For 10 crystals of space group F-43m, the mean nearest-neighbour distance and Fermi velocity were calculated with LDA using GPAW, and the results are given below. Calculations like these leave open whether all of the crystals can be made, and some of them exist only on paper.

```
crystal   mean nearest-neighbour distance (Å)  mean Fermi velocity (×10⁵ m/s)
LuScGaAu                                 2.92                            3.74
ScAlCdPt                                 2.79                            4.85
ScAlCdAg                                 2.84                            6.42
ScAlCdAu                                 2.84                            7.08
Li2InRh                                  2.67                            7.74
Li2GaRh                                  2.54                            7.92
Li2PtSb                                  2.69                            8.49
Li2AlPd                                  2.59                            8.51
Li2GaIr                                  2.54                            8.61
Li2GaPd                                  2.58                            8.78
```

For most crystals in the table, a higher Fermi velocity is accompanied by a smaller mean nearest-neighbour distance. An exception to this tendency is Li2AlPd: its Fermi velocity is higher than that of Li2GaRh (8.51 ×10⁵ m/s against 7.92 ×10⁵ m/s), yet its mean nearest-neighbour distance is larger (2.59 Å against 2.54 Å).